The table below has 10 crystals that contain antimony in it. The columns are Poisson's ratio and basal-plane lattice thermal conductivity at 300 K. None of it is measured. It all comes from PBEsol runs in the unnamed code.

```
crystal	structure	Poisson's ratio	basal-plane lattice thermal conductivity at 300 K (W/(m K))
Ga2InSbAs2	P3m1	0.271	8.03
In2SbAs	P3m1	0.301	9.12
Ga5In3Sb8	I-4m2	0.282	11.32
Ga4In2Sb3As3	P3m1	0.270	14.70
In4SbAsP2	I-42m	0.296	14.70
Ga5Sb3P2	R3m	0.249	16.82
Ga7Sb3As4	R3m	0.256	17.15
AlGaSbAs	P3m1	0.268	18.29
B7Sb2As2P3	R3m	0.161	201.63
B5SbAsP3	R3m	0.173	208.97
```

Put the basal-plane lattice thermal conductivity at 300 K next to the Poisson's ratio. Mostly, when one goes up, the other goes down. But look at In4SbAsP2 and Ga2InSbAs2. In4SbAsP2 has the higher basal-plane lattice thermal conductivity at 300 K, 14.70 W/(m K) against 8.03 W/(m K). Yet its Poisson's ratio is higher: 0.296 against 0.271. Another exception is AlGaSbAs and Ga5Sb3P2. Of the two, AlGaSbAs has the higher basal-plane lattice thermal conductivity at 300 K, 18.29 W/(m K) to 16.82 W/(m K). Yet the Poisson's ratio of AlGaSbAs is higher, 0.268 to 0.249.